The table gives effective hole mass and electron affinity for 8 sheets that contain selenium, calculated with LDA in CP2K. The structures used here had been relaxed with PBE+D3(BJ).

| crystal | form | hole mass (mₑ) | electron affinity (eV) |
|---|---|---|---|
| As2Se3 | 3 layers | 0.357 | 4.08 |
| In2SeS | 2 layers | 2.367 | 5.16 |
| Mo2SeS3 | 2 layers | 1.110 | 4.55 |
| MoSe2 | 5 layers | 0.785 | 4.22 |
| BiSbTe2Se | single layer | 0.262 | 4.61 |
| GaSe | 2 layers | 1.930 | 4.24 |
| Sb2Se3 | 2 layers | 0.685 | 4.45 |
| ZnCd3Se4 | 3 layers | 0.389 | 4.89 |

Across these crystals, electron affinity and effective hole mass appear unrelated.